# Calculated defect formation energy and density of states near the Fermi level of point defects in crystals that contain carbon

The table lists the calculated defect formation energy and density of states near the Fermi level of 16 point defects in crystals that contain carbon, obtained at the PBEsol level with GPAW.

| crystal | crystal structure | defect | defect formation energy (eV) | DOS within 0.4 eV of the Fermi level (states/eV per atom) |
|---|---|---|---|---|
| TiVC2 | P4/mmm | C vacancy (next to 4 Ti and 2 V), cell of 31 atoms | 0.34 | 0.387 |
| Si3Ge2C | I-4m2 | C-on-Si antisite (next to 4 Ge), cell of 30 atoms | 1.02 | 0.137 |
| CaB3C3 | R3m | H interstitial, cell of 29 atoms | 1.20 | 0.257 |
| Ge7C | R3m | Ge vacancy (site 1 of 3), −1.6% biaxial strain in the (111) plane, cell of 31 atoms | 1.39 | 0.280 |
| W2C | Pbcn | C interstitial, cell of 25 atoms | 1.84 | 0.489 |
| Nb2CS | P6_3/mmc | C-on-S antisite, cell of 32 atoms | 2.10 | 0.411 |
| CsB3C5 | Amm2 | B vacancy (next to 2 B and 1 C), cell of 35 atoms | 2.22 | 0.163 |
| Ti3AlC | Pm-3m | C-on-Al antisite, cell of 35 atoms | 2.94 | 0.655 |
| WSiC2 | P3m1 | Si-on-C antisite (next to 4 Si), cell of 32 atoms | 3.19 | 0.329 |
| Si2Ge5C5 | Pm | C-on-Si antisite (3-fold site), cell of 24 atoms | 3.49 | 0.137 |
| AlInTeC | R3m | In vacancy, cell of 27 atoms | 4.25 | 0.245 |
| TaSiC2 | P3m1 | Si vacancy (site 3 of 3), cell of 35 atoms | 5.11 | 0.339 |
| TiTaC2 | R-3m | Ti vacancy, cell of 31 atoms | 7.64 | 0.261 |
| Zr3NbC4 | R-3m | Zr vacancy (site 1 of 2), cell of 31 atoms | 8.59 | 0.287 |
| TiC | rock salt | Ti vacancy, cell of 31 atoms | 9.08 | 0.245 |
| Zr3TaC4 | R-3m | Zr vacancy (site 2 of 2), cell of 31 atoms | 9.30 | 0.298 |

Knowing the density of states near the Fermi level of a crystal here said little about its defect formation energy. The density of states near the Fermi level hardly separated the H interstitial in CaB3C3 from the Ti vacancy in TiTaC2 (0.257 states/eV per atom against 0.261 states/eV per atom). The defect formation energy did, at 1.20 eV against 7.64 eV.

The energies given were for neutral defects, measured against the pure elements as the source and sink of atoms.